## Crystals of the ReO3 type: density of states near the Fermi level and Fermi velocity

Below you'll find density of states near the Fermi level and Fermi velocity of 7 crystals of the ReO3 type, as calculated with r2SCAN in VASP. Unlike the other columns, the mean atomic mass follows from the formula alone.

| crystal | DOS within 0.2 eV of the Fermi level (states/eV per atom) | mean atomic mass (u) | mean Fermi velocity (×10⁵ m/s) |
|---|---|---|---|
| OsO3 | 0.38 | 59.6 | 7.0 |
| WS3 | 0.61 | 70.0 | 5.4 |
| CoF3 | 0.67 | 29.0 | 2.0 |
| CoH3 | 0.77 | 15.5 | 1.8 |
| CoBr3 | 1.91 | 74.7 | 1.8 |
| CoCl3 | 1.64 | 41.3 | 1.8 |
| Na3N | 0.67 | 20.7 | 1.2 |

There is a tendency for Fermi velocity and density of states near the Fermi level to move in opposite directions: where the Fermi velocity is higher, the density of states near the Fermi level is usually lower. An exception shows up with CoBr3, whose Fermi velocity of 1.8 ×10⁵ m/s is higher than that of Na3N (1.2 ×10⁵ m/s). Its density of states near the Fermi level, 1.91 states/eV per atom, is nonetheless higher than the 0.67 states/eV per atom of Na3N. Each heavier member of the group gives a larger value of density of states near the Fermi level: CoF3 0.67 states/eV per atom, CoCl3 1.64 states/eV per atom, CoBr3 1.91 states/eV per atom.